We calculated mean nearest-neighbour distance and isotopically pure lattice thermal conductivity at 300 K for 6 crystals that contain sulfur with PET-OMat-S in UPET, and the results are collected in the table below.

| crystal | structure | mean nearest-neighbour distance (Å) | lattice thermal conductivity at 300 K, single isotopes (W/(m K)) |
|---|---|---|---|
| CdHgS2 | P3m1 | 2.5801 | 2.42 |
| KYS2 | R-3m | 2.8804 | 4.27 |
| Mg2SeS | R-3m | 2.6660 | 4.73 |
| Zn3TeSeS | Imm2 | 2.4760 | 9.42 |
| ZnBeS2 | P6_3mc | 2.1763 | 24.16 |
| ZnBeS2 | P-4m2 | 2.1942 | 26.03 |

In most cases a higher isotopically pure lattice thermal conductivity at 300 K goes along with a smaller mean nearest-neighbour distance. Compare KYS2 with CdHgS2: KYS2 has the higher isotopically pure lattice thermal conductivity at 300 K, 4.27 W/(m K) against 2.42 W/(m K), and still its mean nearest-neighbour distance is larger, 2.8804 Å against 2.5801 Å. For mean nearest-neighbour distance, the range runs from 2.1763 Å for ZnBeS2 (P6_3mc) up to 2.8804 Å for KYS2.